**Table of density of states near the Fermi level and work function for films with (010) faces that contain carbon**

This table covers 7 films with (010) faces that contain carbon. For each crystal it gives density of states near the Fermi level and work function, as calculated with r2SCAN in GPAW. The structures used here come from an earlier relaxation with PBEsol.

```
crystal         crystal structure                     film  DOS within 0.2 eV of the Fermi level (states/eV per atom)  work function (eV)
GeC3N4(010)                     –  11 Å, Ge at the surface                                                       0.16                4.93
SiC3N4(010)                     –  11 Å, Si at the surface                                                       0.19                5.37
HfTa2V2C5(010)               Immm                    6.6 Å                                                       0.31                3.49
TaNb2C3(010)                 Immm                    8.9 Å                                                       0.36                3.45
ZrHf2WC4(010)                C2/m                    4.8 Å                                                       0.36                3.62
Hf2TiMoC4(010)               C2/m                    6.3 Å                                                       0.37                3.64
TiTaNbC3(010)                Imm2                    4.4 Å                                                       0.41                3.37
```

The table shows a tendency. As the density of states near the Fermi level grows, the work function mostly falls. One exception is Hf2TiMoC4(010). Its density of states near the Fermi level of 0.37 states/eV per atom exceeds the 0.31 states/eV per atom of HfTa2V2C5(010). Its work function, 3.64 eV, is nevertheless larger than the 3.49 eV of HfTa2V2C5(010).